The following table summarises calculated elastic constant C12 and longitudinal speed of sound for 7 crystals that contain sulfur, obtained with PET-OMat-S+D3(BJ) in UPET 0.3.1. Unlike the other columns, the mean atomic mass does not come from the calculations. It is fixed by the formula of each crystal.

```
crystal       structure  mean atomic mass (u)  C12 (GPa)  longitudinal speed of sound (km/s)
Cu2S       antifluorite                 53.05     115.52                                5.04
ZrSO              P2_13                 46.43     104.20                                6.43
AlInS3              R3c                 47.60      72.19                                5.65
CaMg2S3           P-3m1                 30.81      43.68                                7.22
ZnHg2SeS2          P3m1                101.61      39.28                                3.43
Cd4TeS3           P-4m2                 84.18      33.35                                3.74
K2S        antifluorite                 36.75      13.85                                4.17
```

Among all entries, the highest longitudinal speed of sound is found for CaMg2S3 and the lowest longitudinal speed of sound for ZnHg2SeS2, with values of 7.22 km/s and 3.43 km/s respectively. On the whole, the longitudinal speed of sound runs against the mean atomic mass, with crystals of higher mean atomic mass mostly showing a lower longitudinal speed of sound. A counterexample is provided by AlInS3, whose mean atomic mass of 47.60 u is higher than the 36.75 u of K2S, while its longitudinal speed of sound of 5.65 km/s is higher than that of K2S, which is 4.17 km/s.